We calculated density of states near the Fermi level, formation energy and density for 8 crystals of space group Amm2. The method was PBEsol. The program was the unnamed code. The results are listed below. Mean atomic masses were not calculated by the method. They are taken from the formula.

```json
[
  {"crystal": "Co5RhMo2", "mean atomic mass (u)": 74, "DOS within 0.2 eV of the Fermi level (states/eV per atom)": 0.79, "formation energy (eV/atom)": -0.1077, "density (g/cm³)": 10.547},
  {"crystal": "Mo6BC3", "mean atomic mass (u)": 62, "DOS within 0.2 eV of the Fermi level (states/eV per atom)": 0.56, "formation energy (eV/atom)": 0.0499, "density (g/cm³)": 9.487},
  {"crystal": "V2Si3Ge", "mean atomic mass (u)": 43, "DOS within 0.2 eV of the Fermi level (states/eV per atom)": 0.41, "formation energy (eV/atom)": -0.4291, "density (g/cm³)": 5.535},
  {"crystal": "Ti3Ta3Si4", "mean atomic mass (u)": 80, "DOS within 0.2 eV of the Fermi level (states/eV per atom)": 0.34, "formation energy (eV/atom)": -0.7941, "density (g/cm³)": 8.800},
  {"crystal": "In3BBiAs3", "mean atomic mass (u)": 99, "DOS within 0.2 eV of the Fermi level (states/eV per atom)": 0.32, "formation energy (eV/atom)": 0.2021, "density (g/cm³)": 7.012},
  {"crystal": "IrWO5", "mean atomic mass (u)": 65, "DOS within 0.2 eV of the Fermi level (states/eV per atom)": 0.24, "formation energy (eV/atom)": -1.4433, "density (g/cm³)": 8.365},
  {"crystal": "Ta2MoCN2", "mean atomic mass (u)": 83, "DOS within 0.2 eV of the Fermi level (states/eV per atom)": 0.18, "formation energy (eV/atom)": -0.8655, "density (g/cm³)": 12.331},
  {"crystal": "K2TiTeO6", "mean atomic mass (u)": 35, "DOS within 0.2 eV of the Fermi level (states/eV per atom)": 0.10, "formation energy (eV/atom)": -1.8864, "density (g/cm³)": 4.706}
]
```

The density of states near the Fermi level ranges from 0.10 states/eV per atom for K2TiTeO6 to 0.79 states/eV per atom for Co5RhMo2. Crystals with a higher formation energy mostly have a higher density of states near the Fermi level as well.

In3BBiAs3 and Co5RhMo2 run against this tendency. The formation energy of In3BBiAs3 is higher, at 0.2021 eV/atom against -0.1077 eV/atom. Yet its density of states near the Fermi level is lower, at 0.32 states/eV per atom against 0.79 states/eV per atom. The 3 crystals that contain molybdenum have a mean density of states near the Fermi level of 0.51 states/eV per atom. The others have a mean of 0.28 states/eV per atom.